Carbon vacancies, calculated defect formation energy, maximum shift of a host atom and outward shift of the neighbours

The table lists the defect formation energy, maximum shift of a host atom and outward shift of the neighbours of 12 carbon vacancies, calculated with r2SCAN in VASP 6.6.1.

```
crystal      crystal structure                                      defect  defect formation energy (eV)  max. shift of a host atom (Å)  mean outward shift of neighbours (Å)
Al2CO                    P-6m2                 C vacancy, cell of 31 atoms                          5.13                           0.06                                  0.02
Hf2CN                    P-3m1                 C vacancy, cell of 35 atoms                          1.29                           0.14                                  0.10
SiC                         Cm   C vacancy (next to 3 C), cell of 29 atoms                          1.11                           0.43                                  0.37
ZrSiC2                    P3m1  C vacancy (next to 4 Zr), cell of 31 atoms                          1.81                           0.09                                 -0.06
Si2PbC3                   P3m1   C vacancy (site 4 of 6), cell of 35 atoms                          4.20                           0.35                                 -0.03
MoSi3C4                   P3m1   C vacancy (site 1 of 4), cell of 31 atoms                          0.86                           0.19                                 -0.13
HfNbC2                    R-3m                 C vacancy, cell of 27 atoms                          0.97                           0.12                                  0.09
Si5GeC6                   P3m1   C vacancy (site 1 of 6), cell of 47 atoms                          2.96                           0.08                                  0.00
Si5SnC6                   P31m   C vacancy (site 3 of 3), cell of 35 atoms                          3.92                           0.48                                 -0.03
Hf2SnC                P6_3/mmc                 C vacancy, cell of 31 atoms                          3.71                           0.06                                  0.06
Ti2Ta2NbVC6               Amm2   C vacancy (site 3 of 6), cell of 23 atoms                          0.71                           0.09                                  0.07
Ge3C                     P-6m2                 C vacancy, cell of 31 atoms                          2.40                           0.32                                  0.23
```

Of the crystals listed, the C vacancy in SiC has the largest outward shift of the neighbours (0.37 Å) and the C vacancy in MoSi3C4 the smallest outward shift of the neighbours (-0.13 Å). The outward shift of the neighbours varies without clear dependence on the defect formation energy in this table.

Defect energies are for neutral defects, with atoms exchanged with the pure elements.